Using GPAW with PBEsol, I obtained change in volume per atom and distance to the site's neighbours for 10 silicon-doped crystals. These are listed in the table.

| crystal | crystal structure | defect | change in volume (%) | mean distance to neighbours (Å) |
|---|---|---|---|---|
| CdTe | zinc blende | Si-doped, cell of 32 atoms | -1.8 | 2.53 |
| Ge3N4 | P6_3/m | Si-doped, cell of 28 atoms | -1.4 | 1.76 |
| Ga3SbAs2 | P3m1 | Si-doped, cell of 24 atoms | -0.8 | 2.41 |
| ZnGeAs2 | I-42d | Si-doped, +3% biaxial strain in the (001) plane, cell of 32 atoms | -0.3 | 2.41 |
| Al2Ga3SbAs4 | R3m | Si-doped, cell of 30 atoms | 0.0 | 2.43 |
| GaAlAs2 | Cm | Si-doped, −0.8% biaxial strain in the (100) plane, cell of 32 atoms | 0.3 | 2.42 |
| AlGa2InAs4 | Pm | Si-doped, cell of 32 atoms | 0.5 | 2.42 |
| Li2AlInSe4 | I-4 | Si-doped, cell of 32 atoms | 0.6 | 2.40 |
| Zn2PBr | P3m1 | Si-doped, cell of 36 atoms | 0.7 | 2.33 |
| Na3P | P6_3/mmc | Si-doped, cell of 24 atoms | 2.6 | 3.11 |

The largest value of change in volume per atom in this set, 2.6 %, is that of Si-doped Na3P. The smallest, -1.8 %, is that of Si-doped CdTe. The change in volume per atom and the distance to the site's neighbours do not appear to be related in any clear way here.